### Crystals that contain copper compared by volume per atom, elastic constant C33 and formation energy

The table below lists the volume per atom, elastic constant C33 and formation energy of 11 crystals that contain copper, all calculated with SevenNet-l3i5 in SevenNet.

| crystal | volume per atom (Å³) | C33 (GPa) | formation energy (eV/atom) |
|---|---|---|---|
| GaCu2IN2 (I-4m2) | 14.088 | 140.11 | 0.3271 |
| Cu2AuSn (P-6m2) | 18.157 | 138.95 | 0.0792 |
| ScVCu2 (P4/mmm) | 15.376 | 155.51 | −0.0047 |
| CuPtIrRu (P4mm) | 14.172 | 183.89 | −0.0447 |
| AlCoCuIr (P3m1) | 13.020 | 288.93 | −0.0759 |
| Al5CuRu (P-6m2) | 14.970 | 169.47 | −0.1663 |
| CuPd2Sn3 (R-3c) | 20.305 | 130.44 | −0.3475 |
| GaCuS2 (P6_3/mmc) | 19.884 | 277.51 | −0.3698 |
| Cu2H3BrO3 (R-3m) | 11.438 | 86.16 | −0.7196 |
| InCuC2O6 (R-3) | 10.718 | 101.08 | −1.2346 |
| ZnCuSi2O6 (R3) | 9.216 | 280.34 | −1.9046 |

There is no evident pattern connecting the volume per atom with the elastic constant C33 among these crystals. The highest elastic constant C33 belongs to AlCoCuIr (288.93 GPa), while Cu2H3BrO3 has the lowest (86.16 GPa).

Whether every crystal listed here can actually be made is a question these calculations do not answer, and some of them have so far existed only in theory.